This table holds calculated mean nearest-neighbour distance and density for 10 crystals of space group P3m1 that contain phosphorus. The method is revPBE+D3(BJ), the program CP2K 2026.2. The mean atomic mass is not a calculated result but follows from the formula.

```
crystal    mean nearest-neighbour distance (Å)  density (g/cm³)  mean atomic mass (u)
Al3SbPN                                 2.1592            3.739                    41
Al3As2P                                 2.3852            3.396                    44
Al2InAsP2                               2.4050            3.803                    51
Al3AsP2                                 2.3540            2.939                    36
Al2AsP                                  2.3688            3.165                    40
InB2AsP2                                2.0769            4.858                    46
In3SbPN                                 2.4122            5.724                    85
Al2InP2N                                2.2300            3.752                    41
AlInAsP                                 2.4553            4.347                    62
In2AsP                                  2.5738            5.191                    84
```

- A larger mean nearest-neighbour distance tends to go with a higher mean atomic mass.
- Compare Al2AsP with InB2AsP2: mean nearest-neighbour distance 2.3688 Å against 2.0769 Å, mean atomic mass 40 u against 46 u. The mean nearest-neighbour distance of Al2AsP is larger, and still its mean atomic mass is lower.
- Al3AsP2 is a further exception: its mean nearest-neighbour distance is larger than that of Al3SbPN (2.3540 Å against 2.1592 Å), yet its mean atomic mass is lower (36 u against 41 u).
- The largest mean nearest-neighbour distance in the table belongs to In2AsP, 2.5738 Å, the smallest to InB2AsP2, 2.0769 Å.
- The mean nearest-neighbour distance hardly differs between Al2InAsP2 (2.4050 Å) and In3SbPN (2.4122 Å), while the mean atomic mass does (51 u against 85 u).